This table holds the calculated band gaps of 14 crystals that contain germanium. The calculations were done in the unnamed plane-wave code at the HSEsol level. The atomic positions and cell shapes were relaxed with r2SCAN first. No calculation is involved in the mean atomic mass. It is fixed by the formula.

| crystal | mean atomic mass (u) | band gap (eV) |
|---|---|---|
| Cr2GeO4F2 (Pnma) | 31 | 4.2 |
| Ge2SiN4 (R3m) | 33 | 3.2 |
| GeO2 (Pbcn) | 35 | 3.9 |
| Zr2GeO6 (P-3m1) | 39 | 3.6 |
| ZrHfGe2O8 (C2/m) | 45 | 3.5 |
| Ge2SnN4 (R3m) | 46 | 2.2 |
| GeSnS4 (I-4) | 53 | 3.1 |
| HfGe2N4 (R3m) | 54 | 2.2 |
| Cu2GeTeS2 (Imm2) | 65 | 1.0 |
| VMo4Si2Ge (I4/mcm) | 70 | 0.0 |
| VWSi2Ge2 (Amm2) | 73 | 0.0 |
| GaRu3Ge2 (P6_3/mmc) | 86 | 0.0 |
| HgGeSnO (R3m) | 102 | 0.0 |
| WGe2 (I4/mmm) | 110 | 0.0 |

Splitting the table helps here: the 5 crystals that contain oxygen have an average band gap of 3.0 eV, the other crystals one of 1.3 eV. In most cases, the crystal with the higher mean atomic mass has the smaller band gap. An exception: Zr2GeO6 has a mean atomic mass of 39 u and Ge2SiN4 one of 33 u, so the mean atomic mass of Zr2GeO6 is higher. Even so, the band gap of Zr2GeO6 (3.6 eV) is larger than that of Ge2SiN4 (3.2 eV). Keep in mind that calculations like these don't show whether all of these crystals can actually be made. Some of them exist only on paper.